## Crystals that contain germanium: computed formation energy and maximum zone-centre phonon frequency without LO shift

This table lists the formation energy and maximum zone-centre phonon frequency without LO shift of 9 crystals that contain germanium. All values were calculated with PBE in VASP 6.6.1.

```
crystal                    formation energy (eV/atom)  max. phonon at Γ, no LO shift (cm⁻¹)
WGe2 (I4/mmm)                                  0.0776                                 260.7
SiGe3 (P-3m1)                                  0.0274                                 380.0
SiGe (R3m)                                     0.0198                                 448.6
Si9Ge (I-4)                                    0.0050                                 495.0
MoGe2 (I4/mmm)                                −0.1369                                 255.5
MoGePbO6 (P312)                               −1.6830                                 726.5
BaGeO3 (cubic perovskite)                     −2.0505                                 405.2
Ti2GeO6 (C222)                                −2.5612                                 968.3
Sc2TiGeO7 (Cm)                                −2.9307                                 907.9
```

Crystals with a higher formation energy tend to have a lower maximum zone-centre phonon frequency without LO shift. SiGe3 and MoGe2 break the pattern. SiGe3 has the higher formation energy, at 0.0274 eV/atom against −0.1369 eV/atom. Its maximum zone-centre phonon frequency without LO shift, 380.0 cm⁻¹, is higher than the 255.5 cm⁻¹ of MoGe2. Si9Ge against BaGeO3 breaks the tendency too. The formation energy is 0.0050 eV/atom for Si9Ge and −2.0505 eV/atom for BaGeO3, so Si9Ge has the higher formation energy. Even so, Si9Ge has the higher maximum zone-centre phonon frequency without LO shift, with 495.0 cm⁻¹ against 405.2 cm⁻¹. WGe2 has the highest formation energy in the table, at 0.0776 eV/atom. Sc2TiGeO7 has the lowest formation energy, at −2.9307 eV/atom. The mean formation energy is −2.3064 eV/atom for the 4 crystals that contain oxygen. It is −0.0014 eV/atom for all the others.